**Calculated maximum atomic spin moment and Fermi velocity for crystals of three elements**

This table records the maximum atomic spin moment and Fermi velocity obtained for 9 crystals of three elements. All values were calculated with MS2 in GPAW. The crystal structures had been relaxed with PBEsol before these calculations.

\begin{tabular}{lrr}
\hline
crystal & max. spin moment of an atom (μB) & mean Fermi velocity (×10⁵ m/s) \\
\hline
MnGaPt2 (Heusler) & 3.760 & 6.937 \\
CoCu2Pt (Pmmm) & 1.984 & 5.390 \\
FeCo2Pd (P4/mmm) & 2.946 & 4.635 \\
Fe2NiSi (F-43m) & 2.643 & 4.430 \\
CoNiCu2 (Pmmm) & 1.849 & 3.821 \\
TiCoCu2 (Pmmm) & 1.190 & 3.414 \\
Fe2CoNi (P-6m2) & 2.522 & 2.740 \\
CoMoSi (half-Heusler) & 0.383 & 2.088 \\
VNiSi (half-Heusler) & 0.819 & 1.791 \\
\hline
\end{tabular}

MnGaPt2 had the largest maximum atomic spin moment in the table (3.760 μB), and CoMoSi had the smallest maximum atomic spin moment (0.383 μB). Crystals with a larger maximum atomic spin moment mostly had a higher Fermi velocity as well. Fe2NiSi was an exception when compared with CoCu2Pt. Its maximum atomic spin moment was larger, 2.643 μB against 1.984 μB, and yet its Fermi velocity was lower, 4.430 ×10⁵ m/s against 5.390 ×10⁵ m/s. The mean maximum atomic spin moment was 1.282 μB for the 3 crystals that contain silicon, and 2.375 μB for the rest.